## Results for crystals of three elements: effective electron mass, elastic constant C12 and Poisson's ratio

We consider 8 crystals of three elements. Their effective electron mass, elastic constant C12 and Poisson's ratio were computed in the unnamed code at the PBEsol level and are listed below.

| crystal | structure | electron mass (mₑ) | C12 (GPa) | Poisson's ratio |
|---|---|---|---|---|
| AlGa4N5 | R3m | 0.18 | 118 | 0.262 |
| MgTiO3 | R3c | 1.81 | 128 | 0.289 |
| Ba3Sc2O6 | I4/mmm | 1.09 | 97 | 0.299 |
| Zn2TeSe | I-42d | 0.09 | 46 | 0.300 |
| Zn4TeSe3 | P3m1 | 0.09 | 45 | 0.307 |
| GaInO3 | R3c | 0.18 | 159 | 0.312 |
| Sc3InO6 | R3 | 0.58 | 158 | 0.314 |
| Rb3As5O9 | P31m | 0.63 | 9 | 0.362 |

The Poisson's ratio spans a range from 0.262 for AlGa4N5 to 0.362 for Rb3As5O9. Knowing the elastic constant C12 of a crystal in this table does not tell us much about its Poisson's ratio. The mean Poisson's ratio is 0.315 among the 5 crystals that contain oxygen. It is 0.290 among all other entries.